### Volume per atom, electron mean free path at 300 K, formation energy and c-axis phonon-limited resistivity at 300 K across a set of crystals of space group P-62m

For 8 crystals of space group P-62m, we collect here the volume per atom, electron mean free path at 300 K, formation energy and c-axis phonon-limited resistivity at 300 K as calculated with PBEsol using the unnamed plane-wave code.

| crystal | volume per atom (Å³) | electron mean free path at 300 K (nm) | formation energy (eV/atom) | c-axis phonon-limited resistivity at 300 K (μΩ cm) |
|---|---|---|---|---|
| TiCoSi | 12.56 | 2.0 | -0.86 | 56.5 |
| Mo6Si2Ge | 14.59 | 2.3 | -0.20 | 54.2 |
| Zr3Al3Cu2Pt | 16.63 | 5.2 | -0.67 | 40.8 |
| Sc3Al3Ga2Ni | 16.71 | 9.8 | -0.71 | 28.9 |
| Ti6Si2Ge | 15.51 | 6.0 | -0.71 | 17.9 |
| AlAu5 | 16.62 | 10.6 | -0.17 | 7.3 |
| AlAg5 | 16.35 | 22.2 | -0.07 | 3.8 |
| AlCu5 | 11.73 | 24.4 | -0.14 | 3.0 |

Of all entries, AlCu5 shows the longest electron mean free path at 300 K, 24.4 nm, and TiCoSi the shortest, 2.0 nm. Looking down the table, the crystals with a higher c-axis phonon-limited resistivity at 300 K mostly show a shorter electron mean free path at 300 K. Still, there are departures from the trend, such as Sc3Al3Ga2Ni and Ti6Si2Ge. Here Sc3Al3Ga2Ni has the higher c-axis phonon-limited resistivity at 300 K, at 28.9 μΩ cm against 17.9 μΩ cm, while its electron mean free path at 300 K is longer, at 9.8 nm against 6.0 nm. On average, the electron mean free path at 300 K comes to 3.4 nm for the 3 crystals that contain silicon and to 14.4 nm for the others.